# Band gap and electron affinity across single layers

Here are 11 single layers with their band gap and electron affinity. The values come from PBE+D3(BJ) calculations run in SIESTA.

| crystal | band gap (eV) | electron affinity (eV) |
|---|---|---|
| Mg2ZnCl6 | 5.15 | 2.721 |
| Ca2ZnCl6 | 4.64 | 3.219 |
| SrBi2O4 | 2.94 | 1.559 |
| PbO | 2.67 | 1.842 |
| SnO | 2.54 | 2.684 |
| ZnCdP2S6 | 2.30 | 3.839 |
| HgSnBr6 | 1.73 | 5.004 |
| SnS2 | 1.49 | 5.309 |
| BiSbSe2I2 | 1.40 | 4.475 |
| Bi4Sb2Te9 | 0.91 | 4.210 |
| Sb2Te3 | 0.82 | 4.141 |

The largest electron affinity belongs to SnS2 (5.309 eV), the smallest to SrBi2O4 (1.559 eV). On the whole, band gap goes down as electron affinity goes up: where the electron affinity is larger, the band gap tends to be smaller. Compare HgSnBr6 and Sb2Te3: HgSnBr6 has an electron affinity of 5.004 eV and Sb2Te3 one of 4.141 eV, so HgSnBr6 has the larger electron affinity. Its band gap is larger, though: 1.73 eV for HgSnBr6, 0.82 eV for Sb2Te3. A further exception: Mg2ZnCl6 has a larger electron affinity than SrBi2O4 (2.721 eV and 1.559 eV), and still its band gap of 5.15 eV is larger than the 2.94 eV of SrBi2O4. Averaged over the 3 crystals that contain oxygen, the electron affinity is 2.028 eV. For the rest it is 4.115 eV.